### Computed band gaps for a set of crystals with the spinel structure

Table 1 gives calculated values of band gaps for 10 crystals with the spinel structure. The calculations used LDA and were run in CP2K 2026.2. The geometries used here come from an earlier relaxation with PBE. Unlike the other columns, the mean atomic mass comes from the formula alone.

| crystal | band gap (eV) | mean atomic mass (u) |
|---|---|---|
| ZnAl2O4 | 3.7 | 26 |
| CdAl2O4 | 2.5 | 33 |
| MnAl2O4 | 2.2 | 25 |
| ZnGa2O4 | 2.2 | 38 |
| Mg2SnO4 | 2.0 | 33 |
| ZnIn2O4 | 1.0 | 51 |
| Sc2MnSe4 | 0.3 | 66 |
| Cd2SnO4 | 0.0 | 58 |
| Sc2FeSe4 | 0.0 | 66 |
| Sc2ZnSe4 | 0.0 | 67 |

The series ZnAl2O4 3.7 eV, ZnGa2O4 2.2 eV, ZnIn2O4 1.0 eV differs only in one element, taken from successive rows of one group. Along it, the band gap decreases at each step. Where the mean atomic mass is higher, the band gap is usually smaller.

One exception concerns CdAl2O4 and MnAl2O4. Of the two, CdAl2O4 has the higher mean atomic mass, at 33 u compared with 25 u. Its band gap of 2.5 eV is nevertheless larger than the 2.2 eV found for MnAl2O4. The mean band gap is 2.8 eV over the 3 crystals that contain aluminium. Over all other crystals it is 0.8 eV.